Crystals that contain aluminium: effective hole mass and band gap

We calculated the effective hole mass and band gap of 7 crystals that contain aluminium with revPBE, using PySCF. The table collects the results. All structures were first relaxed with PBE. The calculations here then started from them. Mean atomic mass is given for reference. It is determined by the formula, not computed.

```
crystal	structure	hole mass (mₑ)	mean atomic mass (u)	band gap (eV)
Al4Sb3As	P-43m	0.17	68.5	0.8
Al4SbAs3	P-43m	0.20	56.8	0.9
YAl2InN4	P3m1	0.68	39.2	1.5
AlInP2	P-4m2	0.25	50.9	1.6
Al2GaInP4	P-4m2	0.27	45.3	1.7
ScAl2InN4	P3m1	0.74	33.7	1.7
GaAlP2	P-4m2	0.28	39.7	1.7
```

Without exception, the crystal that ranks higher by mean atomic mass ranks lower by effective hole mass, so one order is the reverse of the other. The 4 crystals that contain indium have a mean effective hole mass of 0.48 mₑ. The others average 0.22 mₑ. The mean atomic mass of YAl2InN4 is 39.2 u, that of GaAlP2 39.7 u, close to each other. Yet the effective hole mass is 0.68 mₑ for YAl2InN4 and 0.28 mₑ for GaAlP2. The effective hole mass ranges from 0.17 mₑ for Al4Sb3As up to 0.74 mₑ for ScAl2InN4.